In this round I calculated minimum direct gaps for 13 crystals that contain barium using Elk with WC, and I list the values here. Before these calculations, the structures had been relaxed with PBE. The column of mean atomic mass is derived from the formula of each crystal rather than calculated.

| crystal | structure | mean atomic mass (u) | minimum direct gap (eV) |
|---|---|---|---|
| BaSrHf2O6 | P4/mmm | 67.8 | 3.77 |
| BaHBr | P4/nmm | 72.7 | 3.06 |
| Ba2SnO4 | I4/mmm | 65.3 | 2.69 |
| Ba2PbO4 | I4/mmm | 78.0 | 1.51 |
| BaBrCl | P4/nmm | 84.2 | 4.30 |
| Ba2TaBiO6 | R-3 | 76.1 | 2.59 |
| BaZrO3 | cubic perovskite | 55.3 | 3.33 |
| BaAg2Se2 | I4/mmm | 102.2 | 0.55 |
| BaCl2 | fluorite | 69.4 | 5.59 |
| BaBrF | P4/nmm | 78.7 | 4.73 |
| BaTiO3 | R3m | 46.6 | 3.03 |
| BaF2 | fluorite | 58.4 | 6.79 |
| BaH2 | fluorite | 46.4 | 1.95 |

The minimum direct gap ranges from 0.55 eV for BaAg2Se2 to 6.79 eV for BaF2. I see no clear relation between mean atomic mass and minimum direct gap in this table.